The table below lists the net spin moment per atom and density of 9 crystals of three elements, which we calculate with PBE in VASP 6.6.1. The mean atomic mass needs no calculation, since the formula fixes it.

| crystal | structure | mean atomic mass (u) | net moment per atom (μB) | density (g/cm³) |
|---|---|---|---|---|
| CoNiSi2 | Pmm2 | 43.45 | 0.081 | 6.299 |
| Co8RhIr | P3m1 | 76.66 | 1.411 | 10.788 |
| ZrCrN2 | P-3m1 | 42.81 | 0.595 | 6.568 |
| Fe4CoNi2 | R-3m | 57.10 | 1.968 | 8.222 |
| Co4NiCu | Cm | 59.66 | 1.191 | 8.970 |
| FeCo5Pt6 | Cmmm | 126.75 | 1.215 | 15.502 |
| TiVO4 | Cmmm | 27.13 | 0.167 | 4.340 |
| Co2NiIr | R-3m | 92.19 | 1.136 | 12.566 |
| V3CrO8 | C2/m | 27.73 | 0.416 | 4.635 |

Most crystals that have a higher density also show a higher mean atomic mass. Compare ZrCrN2 with CoNiSi2: ZrCrN2 has the higher density, 6.568 g/cm³ against 6.299 g/cm³, while its mean atomic mass of 42.81 u is lower than the 43.45 u of CoNiSi2. With a volume per atom of 11.5 Å³ against 10.8 Å³, CoNiSi2 spreads its mass over more space than ZrCrN2 does. That is why it is less dense even with the heavier atoms. Averaging the density gives 10.391 g/cm³ over the 6 crystals that contain cobalt and 5.181 g/cm³ over the others. At the top of the range for density stands FeCo5Pt6 with 15.502 g/cm³. At the bottom stands TiVO4 with 4.340 g/cm³.